# Calculated ionisation energy and maximum atomic spin moment of films that contain oxygen

The table below lists 6 films that contain oxygen with their ionisation energy and maximum atomic spin moment. All values were calculated with HISS in the unnamed code. The crystal structures had been relaxed with HSE06 before these calculations.

| crystal | crystal structure | film | ionisation energy (eV) | max. spin moment of an atom (μB) |
|---|---|---|---|---|
| BaY2NiO5(100) | Immm | 5.6 Å | 5.2 | 1.734 |
| MoO2(311) | fluorite | 8.9 Å | 6.1 | 1.459 |
| CoAs2O6(10-11) | P-31m | 12.1 Å | 9.4 | 2.759 |
| Co2As2O7(110) | C2/m | 5.0 Å | 8.8 | 2.694 |
| Ba2CuP2O8(001) | C2/m | 6.6 Å | 7.4 | 0.797 |
| NiMoO4(110) | Cmcm | 4.7 Å | 9.2 | 1.748 |

Crystals with a larger maximum atomic spin moment tend to have a higher ionisation energy as well, though not in every case. An example that breaks the pattern: BaY2NiO5(100) (maximum atomic spin moment 1.734 μB, ionisation energy 5.2 eV) and Ba2CuP2O8(001) (maximum atomic spin moment 0.797 μB, ionisation energy 7.4 eV). Although the maximum atomic spin moment of BaY2NiO5(100) is larger, its ionisation energy is lower. The ionisation energy ranges from 5.2 eV for BaY2NiO5(100) up to 9.4 eV for CoAs2O6(10-11).